### Crystals that contain aluminium: band gap, formation energy, effective hole mass and effective electron mass

Calculations with VASP at the PBEsol level furnish the band gap, formation energy, effective hole mass and effective electron mass of the 13 crystals that contain aluminium collected in the following table.

```
crystal          structure  band gap (eV)  formation energy (eV/atom)  hole mass (mₑ)  electron mass (mₑ)
Y2AlGaAs4               Cm            0.4                       −0.53            1.29               0.086
Al2SiSnO6               R3            2.0                       −2.43            1.72               0.686
Al3In5N8              P3m1            0.5                       −0.48            0.31               0.093
AlInS3                R-3c            1.2                       −0.73            0.31               0.126
NbAlSi2O8            I-4m2            3.2                       −2.79            1.86               1.408
ZnAlPS                 R3m            2.0                       −0.70            0.36               0.201
Sc6Al4GaInN12          P-1            1.0                       −1.42            0.58               0.422
Sc2Al2GaSb5           Imm2            0.7                       −0.19            0.34               0.860
ScAlO3                 R3m            4.0                       −3.35            0.87               1.504
Al2GaIn4P7             R3m            0.8                       −0.31            0.22               0.118
SrHfAl2O6            I-42m            3.2                       −3.15            0.96               1.157
Y2AlGa3N6               P1            2.4                       −1.08            1.24               0.710
AlAs           zinc blende            1.3                       −0.44            0.23               0.318
```

No crystal in the table exceeds NbAlSi2O8 in effective hole mass (1.86 mₑ), and none falls below Al2GaIn4P7 (0.22 mₑ). On the whole, crystals with a larger effective hole mass have a lower formation energy, though the tendency is not without exceptions. Compare Y2AlGaAs4 with Sc6Al4GaInN12. With 1.29 mₑ against 0.58 mₑ, Y2AlGaAs4 has a larger effective hole mass, yet its formation energy of −0.53 eV/atom is higher than the −1.42 eV/atom of Sc6Al4GaInN12.